# Table of density and minimum direct gap for crystals of space group P4mm

Below are the density and minimum direct gap of 14 crystals of space group P4mm. The values come from PBE calculations done in Quantum ESPRESSO, not from measurement.

| crystal | density (g/cm³) | minimum direct gap (eV) |
|---|---|---|
| In2Tl2IBr2Cl | 5.685 | 1.54 |
| ZrTiSn2O6 | 5.485 | 2.41 |
| NaTi2BiO6 | 5.301 | 2.46 |
| SrZrO3 | 5.150 | 3.72 |
| NaBiCl2F2 | 5.130 | 2.75 |
| KTaSO2 | 5.003 | 2.35 |
| ZrGeO3 | 4.862 | 2.27 |
| CsTlHBr | 4.458 | 1.82 |
| CsTlICl | 4.299 | 2.77 |
| Na2Mn2AsP | 3.783 | 0.50 |
| KNbSO2 | 3.436 | 1.71 |
| CsRbClF | 3.177 | 4.85 |
| KVSO2 | 2.972 | 0.82 |
| Li2Be2CS | 2.038 | 2.05 |

No clear tendency links the minimum direct gap to the density in this table.

Measured volumes are usually slightly smaller than those from PBE, so densities from PBE are usually slightly too low.